### Point defects in crystals that contain tantalum compared by gap between filled and empty levels and distance to the site's neighbours

Below are gap between filled and empty levels and distance to the site's neighbours of 9 point defects in crystals that contain tantalum. None of the values is measured. They were computed in the unnamed code with r2SCAN+rVV10.

| crystal | crystal structure | defect | gap between filled and empty levels (eV) | mean distance to neighbours (Å) |
|---|---|---|---|---|
| Ta2O5 | Pmmn | 6.25% Sb | 2.8 | 1.975 |
| TaInO4 | P2/c | Zn-doped, cell of 24 atoms | 0.0 | 2.104 |
| LiTaO3 | R3c | Cd-doped, cell of 40 atoms | 0.0 | 2.125 |
| ScTaO4 | P2/c | Pb-doped, cell of 24 atoms | 0.0 | 2.281 |
| K3TaO8 | I-42m | Rb-doped, cell of 24 atoms | 4.0 | 2.744 |
| TaNbO5 | Pm | N-doped, cell of 28 atoms | 1.3 | 1.990 |
| TaNO | C2/m | Pb-doped, cell of 48 atoms | 0.7 | 2.259 |
| TaAs | I4_1md | Pb-doped, cell of 36 atoms | 0.0 | 2.742 |
| Ta2NiO6 | P4_2/mnm | Cu-doped, cell of 36 atoms | 0.8 | 2.085 |

Knowing the gap between filled and empty levels of a crystal here says little about its distance to the site's neighbours. The largest distance to the site's neighbours belongs to Rb-doped K3TaO8, at 2.744 Å. The smallest belongs to Ta2O5 with 6.25% Sb, at 1.975 Å.